Calculated lattice parameter c, minimum optical phonon frequency and Poisson's ratio of crystals of space group R-3c that contain oxygen

Each row gives the lattice parameter c, minimum optical phonon frequency and Poisson's ratio of one of 9 crystals of space group R-3c that contain oxygen, as calculated with MACE-MPA-0 in MACE.

| crystal | c (Å) | min. optical phonon at Γ (cm⁻¹) | Poisson's ratio |
|---|---|---|---|
| LuScO3 | 14.6497 | -238.20 | 0.315 |
| ScInO3 | 14.2427 | -151.62 | 0.344 |
| AlInO3 | 12.9976 | -147.15 | 0.370 |
| LiBiO3 | 14.4518 | -132.25 | 0.292 |
| LiAsO3 | 14.9574 | 46.38 | 0.287 |
| Ni2O3 | 13.3511 | 154.63 | 0.352 |
| ScBO3 | 15.6408 | 171.90 | 0.285 |
| GaBO3 | 14.5666 | 199.15 | 0.273 |
| AlBO3 | 14.0940 | 283.63 | 0.252 |

As a rule, a higher Poisson's ratio goes with a lower minimum optical phonon frequency, though not in every case. An exception: AlInO3, with Poisson's ratio 0.370, has a minimum optical phonon frequency of -147.15 cm⁻¹, while LuScO3, with Poisson's ratio 0.315, has -238.20 cm⁻¹. So AlInO3 has the higher Poisson's ratio, but its minimum optical phonon frequency is higher. The trend fails for Ni2O3 and LiBiO3 as well: although Ni2O3 has the higher Poisson's ratio of the two (0.352, compared with 0.292 for LiBiO3), its minimum optical phonon frequency of 154.63 cm⁻¹ is higher than the -132.25 cm⁻¹ of LiBiO3.

Negative entries in the phonon table denote imaginary frequencies. An imaginary frequency shows that the structure is not stable in this form.